## Table of elastic constant C44, formation energy and elastic constant C13 for crystals of space group P4/mmm

We calculated the elastic constant C44, formation energy and elastic constant C13 of 13 crystals of space group P4/mmm. The method was MACE-MPA-0. The program was MACE. The results are collected in the table below.

```
crystal    C44 (GPa)  formation energy (eV/atom)  C13 (GPa)
Ti2TaNbC4        183                       −0.78      131.1
TaNb2WC4         142                       −0.38      202.1
CuRu             113                        0.38      163.8
HfTaB2            95                       −0.56       62.5
NbWMo2            89                       −0.09      180.3
Sc2PtIr           72                       −1.13      136.9
Zn2Co6BN          69                       −0.06      125.7
HfTiZnPd          58                       −0.36       97.7
RbHf2AlO6         54                       −3.07       52.2
LiYHf2O6          42                       −3.26      100.0
MgZr2N3Cl         28                       −1.47       45.1
Ti4CuPd           27                        0.23       81.6
Cs2IBr             3                       −1.76        5.1
```

The elastic constant C13 is highest for TaNb2WC4. Its value is 202.1 GPa. The elastic constant C13 is lowest for Cs2IBr. Its value is 5.1 GPa. The elastic constant C13 and the elastic constant C44 tend to move together. Where the elastic constant C13 is higher, the elastic constant C44 is usually higher too. A few crystals may not follow this. Here is one exception. The elastic constant C13 of NbWMo2 is 180.3 GPa, and that of Ti2TaNbC4 is 131.1 GPa. So NbWMo2 has the higher elastic constant C13. But the elastic constant C44 of NbWMo2 is lower: 89 GPa, compared with 183 GPa for Ti2TaNbC4. Here is one more case that does not follow the tendency. It concerns Zn2Co6BN and HfTaB2. Zn2Co6BN has a higher elastic constant C13 than HfTaB2 (125.7 GPa and 62.5 GPa). But Zn2Co6BN has a lower elastic constant C44 (69 GPa and 95 GPa).